**Estimated Vickers hardness and elastic constant C44: values for crystals of two elements**

Listed here are 14 crystals of two elements with their estimated Vickers hardness and elastic constant C44. The values were calculated with Tersoff, using LAMMPS. Mean atomic masses are derived from the formulae, not from the calculations.

| crystal | mean atomic mass (u) | estimated Vickers hardness (GPa) | C44 (GPa) |
|---|---|---|---|
| SiC (R3m) | 20.0 | 27.49 | 159.69 |
| SiC (I-4m2) | 20.0 | 20.71 | 179.74 |
| SiGe9 (I-4m2) | 68.2 | 8.72 | 67.31 |
| SiGe (zinc blende) | 50.4 | 8.60 | 69.68 |
| SiGe (wurtzite) | 50.4 | 8.60 | 51.33 |
| Si5Ge9 (R3m) | 56.7 | 8.58 | 51.18 |
| SiGe (P-3m1) | 50.4 | 8.51 | 49.71 |
| SiGe (P-6m2) | 50.4 | 8.38 | 49.70 |
| Si7Ge3 (R3m) | 41.4 | 8.13 | 47.81 |
| Si11Ge3 (R3m) | 37.6 | 8.03 | 47.07 |
| Si9Ge (I-4) | 32.5 | 7.96 | 69.10 |
| Si9Ge (R3m) | 32.5 | 7.95 | 46.42 |
| GaAs (wurtzite) | 72.3 | 5.92 | 38.27 |
| GaAs (zinc blende) | 72.3 | 5.83 | 39.18 |

There is a general tendency for the estimated Vickers hardness to be higher in crystals with a higher elastic constant C44. The tendency does not hold for Si9Ge (I-4) and SiGe (P-3m1). With an elastic constant C44 of 69.10 GPa, Si9Ge (I-4) exceeds SiGe (P-3m1) (49.71 GPa), while its estimated Vickers hardness of 7.96 GPa is lower than the 8.51 GPa of SiGe (P-3m1). The 10 crystals that contain germanium have a mean estimated Vickers hardness of 8.35 GPa, against 14.99 GPa for the others. At one end of the range stands SiC (R3m), with an estimated Vickers hardness of 27.49 GPa. At the other stands GaAs (zinc blende), with 5.83 GPa.